### Calculated effective hole mass and band gap for crystals of space group Pm

The following 7 crystals of space group Pm were calculated with PBEsol. The program was Quantum ESPRESSO. The table shows their effective hole mass and band gap. One column differs in kind. The mean atomic mass follows from the formula and is not a calculated result.

| crystal | hole mass (mₑ) | mean atomic mass (u) | band gap (eV) |
|---|---|---|---|
| Tl2S3N2O3 | 1.006 | 58 | 0.5 |
| Al6GaInN8 | 0.878 | 29 | 2.4 |
| YSc6Ga3N10 | 0.486 | 35 | 0.8 |
| ScZnAlSnN4 | 0.443 | 39 | 0.8 |
| Ga2Sb2As3P | 0.394 | 80 | 0.7 |
| AlGaSbP | 0.136 | 62 | 0.3 |
| Zn3HgSe4 | 0.132 | 89 | 0.4 |

The effective hole mass reaches its maximum for Tl2S3N2O3 and its minimum for Zn3HgSe4. The two values are 1.006 mₑ and 0.132 mₑ. Crystals with a larger effective hole mass tend to have a lower mean atomic mass. The rule is not strict. Not every pair follows this. Tl2S3N2O3 has an effective hole mass of 1.006 mₑ, and YSc6Ga3N10 one of 0.486 mₑ. The mean atomic mass of Tl2S3N2O3 is higher, however, at 58 u compared with 35 u. We may divide the table into two groups. The 4 crystals that contain nitrogen have a mean effective hole mass of 0.703 mₑ. The others have one of 0.221 mₑ.